Summary of degree of spin polarisation near the Fermi level and mean nearest-neighbour distance for crystals that contain nickel

Listed below are 7 crystals that contain nickel together with their degree of spin polarisation near the Fermi level and mean nearest-neighbour distance. These values were obtained from rVV10 calculations in VASP 6.6.1.

```
crystal,structure,degree of spin polarisation (%),mean nearest-neighbour distance (Å)
FeCoNi2B2,Fmm2,37.87,2.1368
MnCoNi2B2,Fmm2,1.43,2.1360
InCo2Ni,I4/mmm,73.22,2.6347
Al4CoNi3,P4/mmm,7.34,2.5006
FeNi,WC type,54.05,2.5239
CoNi2PtB2,Fmm2,10.63,2.1759
NiCl2,P4/mmm,70.63,2.2441
```

The degree of spin polarisation near the Fermi level ranges from 1.43 % for MnCoNi2B2 to 73.22 % for InCo2Ni. A tendency is apparent: where the degree of spin polarisation near the Fermi level is higher, the mean nearest-neighbour distance is usually larger as well. One exception is FeCoNi2B2, compared with Al4CoNi3. Although the degree of spin polarisation near the Fermi level of FeCoNi2B2 is higher (37.87 % against 7.34 %), its mean nearest-neighbour distance (2.1368 Å) is smaller than that of Al4CoNi3 (2.5006 Å).